### Minimum direct gap, electron affinity and ionisation energy of films that contain cadmium

Here are 12 films that contain cadmium. The columns show minimum direct gap, electron affinity and ionisation energy. These are calculated values. The method is LDA, and the program is CP2K. The structures came from an earlier relaxation. That relaxation used r2SCAN.

| crystal | crystal structure | film | minimum direct gap (eV) | electron affinity (eV) | ionisation energy (eV) |
|---|---|---|---|---|---|
| CdPbSeS(11-20) | R3m | 4.0 Å | 2.1 | 3.707 | 5.32 |
| Cd2SeS(11-20) | P3m1 | 6.3 Å | 1.8 | 4.301 | 6.08 |
| CdBiS2Br(010) | C2/m | 4.0 Å | 2.2 | 4.246 | 6.43 |
| ZnCdHgTe3(100) | Imm2 | 4.5 Å | 1.8 | 3.576 | 5.34 |
| Cd5Te4S(11-20) | R3m | 6.8 Å | 1.5 | 4.083 | 5.54 |
| CdPbTeSe(11-20) | R3m | 8.5 Å | 1.4 | 4.123 | 5.05 |
| NaCdSb(010) | Pnma | 9.4 Å | 0.2 | 3.717 | 3.96 |
| CdHClO(11-20) | P6_3mc | 9.1 Å | 2.7 | 4.522 | 7.23 |
| CdHg2Te2Se(11-20) | P3m1 | 9.2 Å | 0.9 | 4.410 | 5.30 |
| Cd2HgTe2S(010) | Imm2 | 6.7 Å | 0.7 | 4.592 | 5.34 |
| MgCdS2(11-20) | P3m1 | 8.2 Å | 2.3 | 4.128 | 6.45 |
| Na4ZnCdS4(001) | I222 | 5.4 Å | 2.0 | 2.972 | 4.90 |

The top value of the minimum direct gap belongs to CdHClO(11-20): 2.7 eV. The bottom value belongs to NaCdSb(010): 0.2 eV. The ionisation energy and the minimum direct gap tend to rise together. A higher ionisation energy usually comes with a larger minimum direct gap. Some crystals may not follow.

Not every pair fits. Cd2HgTe2S(010) has the higher ionisation energy, 5.34 eV compared with 4.90 eV for Na4ZnCdS4(001). Its minimum direct gap, 0.7 eV, is smaller than the 2.0 eV of Na4ZnCdS4(001). Group the crystals by whether they contain mercury. The 3 that do average 1.1 eV in minimum direct gap. The others average 1.8 eV.